# Computed Young's modulus, longitudinal speed of sound and volume per atom of crystals that contain aluminium

This table holds Young's modulus, longitudinal speed of sound and volume per atom of 18 crystals that contain aluminium. None of it is measured. I calculated everything with PET-MAD-S 1.6 in UPET 0.3.1.

\begin{tabular}{lrrrr}
\hline
crystal & structure & Young's modulus (GPa) & longitudinal speed of sound (km/s) & volume per atom (Å³) \\
\hline
Sc3AlN4 & Pmmm & 401 & 10.10 & 10.594 \\
LuAl3C3 & P6\_3/mmc & 320 & 7.66 & 12.073 \\
Al4PN3 & P3m1 & 203 & 9.26 & 12.399 \\
Al3PN2 & P3m1 & 193 & 9.15 & 13.171 \\
Sc3Al3Ga2N8 & P3m1 & 191 & 8.20 & 12.106 \\
Ti4AlBiC2 & P-6m2 & 191 & 6.03 & 14.958 \\
YScAlN3 & C2/m & 181 & 7.56 & 11.573 \\
Sc3AlGa2N6 & P3m1 & 171 & 7.68 & 12.695 \\
YAl2InN4 & I-4 & 169 & 7.03 & 13.264 \\
Al5Pt & I4/mcm & 156 & 5.99 & 16.517 \\
Al4P3N & P-43m & 156 & 8.55 & 17.450 \\
HfZn3AlGa2 & P1 & 121 & 4.55 & 17.815 \\
Al3GaSb2As2 & Pm & 84 & 4.86 & 26.048 \\
Li2AlPd & F-43m & 75 & 4.91 & 14.060 \\
AlInSbP & Pm & 73 & 4.60 & 27.279 \\
Mg6Al3BS12 & Pm & 66 & 6.03 & 20.010 \\
AlGa2InSb4 & Ima2 & 63 & 3.90 & 30.556 \\
Zn4AlGaAg2Se8 & Amm2 & 60 & 4.08 & 23.698 \\
\hline
\end{tabular}

The Young's modulus ranges from 60 GPa for Zn4AlGaAg2Se8 to 401 GPa for Sc3AlN4. A higher Young's modulus tends to go with a smaller volume per atom, though not in every case. Compare Al4PN3 and YScAlN3. The Young's modulus of Al4PN3 is higher (203 GPa against 181 GPa), but its volume per atom, 12.399 Å³, is larger than that of YScAlN3, 11.573 Å³. I split the table: 3 crystals contain antimony, with a mean Young's modulus of 73 GPa. The rest have a mean of 177 GPa.